**Results for crystals that contain gold (density and mean nearest-neighbour distance)**

For this table I ran VASP with AM05 on 11 crystals that contain gold and took their density and mean nearest-neighbour distance from the output. The column with the mean atomic mass is taken from the formula, not from the calculations.

```
crystal    structure  mean atomic mass (u)  density (g/cm³)  mean nearest-neighbour distance (Å)
AuPt            R-3m                   196           20.583                                2.804
AuSn       NiAs type                   158           11.677                                2.813
TiAu2MoO6     P4/mmm                    63            8.980                                2.044
InAu       NiAs type                   156           11.814                                2.799
Zn3Au          P-6m2                    98           10.926                                2.654
AuPd       CsCl type                   152           16.021                                2.733
Au2S           Pn-3m                   142            9.793                                2.272
LiAu       CsCl type                   102           11.633                                2.664
CuAu2          P-3m1                   152           16.541                                2.646
Cu3Au         I4/mmm                    97           12.573                                2.625
NiAu            R-3m                   128           15.294                                2.642
```

Of all the crystals here, AuSn has the largest mean nearest-neighbour distance, 2.813 Å, and TiAu2MoO6 the smallest mean nearest-neighbour distance, 2.044 Å. There is a loose tendency for crystals with a higher mean atomic mass to have a larger mean nearest-neighbour distance too. Compare Au2S with Zn3Au. The mean atomic mass of Au2S is 142 u, that of Zn3Au 98 u, but the mean nearest-neighbour distance of Au2S, 2.272 Å, is smaller than that of Zn3Au, 2.654 Å.